### Table of formation energy, volume per atom and net spin moment per atom: crystals that contain oxygen

The table lists the formation energy, volume per atom and net spin moment per atom of 6 crystals that contain oxygen, calculated with PBE+U in VASP.

| crystal | structure | formation energy (eV/atom) | volume per atom (Å³) | net moment per atom (μB) |
|---|---|---|---|---|
| SrScCrO4 | Pnma | -2.905 | 16.8 | 0.0 |
| CsFeSiO4 | Pna2_1 | -2.522 | 18.2 | 0.0 |
| CrTeO4F | C2/c | -1.829 | 14.7 | 0.0 |
| LiCr4Co3O12 | Im-3 | -1.806 | 9.9 | 0.2 |
| Mn2InMo4O17 | P-3m1 | -1.748 | 15.8 | 0.4 |
| Ba2LaMnO5 | P2_1 | -2.947 | 18.8 | 0.4 |

Where the formation energy is higher, the volume per atom is usually smaller. The tendency fails for CsFeSiO4 and SrScCrO4. Although CsFeSiO4 has the higher formation energy, -2.522 eV/atom against -2.905 eV/atom, its volume per atom of 18.2 Å³ is larger than the 16.8 Å³ of SrScCrO4. Mn2InMo4O17 has the highest formation energy, -1.748 eV/atom, while Ba2LaMnO5 has the lowest, -2.947 eV/atom. With almost equal formation energies of -1.829 eV/atom and -1.806 eV/atom, the crystals CrTeO4F and LiCr4Co3O12 still differ in volume per atom, at 14.7 Å³ and 9.9 Å³.